## Crystals that contain gallium: shear modulus, volume per atom and Debye temperature

For 9 crystals that contain gallium, the shear modulus, volume per atom and Debye temperature were calculated in MACE with MACE-MPA-0+D3(BJ). The results are tabulated here.

| crystal | shear modulus (GPa) | volume per atom (Å³) | elastic Debye temperature (K) |
|---|---|---|---|
| GaInP6O18 (P1) | 41 | 12.793 | 493.5 |
| Al2GaBSb4 (Pm) | 27 | 25.990 | 262.6 |
| Al2Ga6P7N (Pm) | 42 | 18.948 | 411.0 |
| Ga2SbP (Pmc2_1) | 37 | 24.218 | 310.5 |
| Sc4GaN5 (R-3m) | 146 | 10.818 | 813.3 |
| Lu2GaInSe6 (P-6m2) | 13 | 26.282 | 159.1 |
| AlGaIn2S6 (P-6m2) | 32 | 20.592 | 337.9 |
| AlGa2InSbP3 (Pm) | 29 | 23.355 | 299.6 |
| AlGa2AsP2 (P3m1) | 41 | 21.028 | 385.9 |

Sc4GaN5 has the highest shear modulus in the table (146 GPa), and Lu2GaInSe6 has the lowest shear modulus (13 GPa). Where the Debye temperature is higher, the shear modulus is usually higher too. GaInP6O18 runs against this: its Debye temperature is higher than that of Al2Ga6P7N (493.5 K against 411.0 K), yet its shear modulus is lower (41 GPa against 42 GPa). These calculations do not show whether all of these crystals can be made. Some exist only on paper.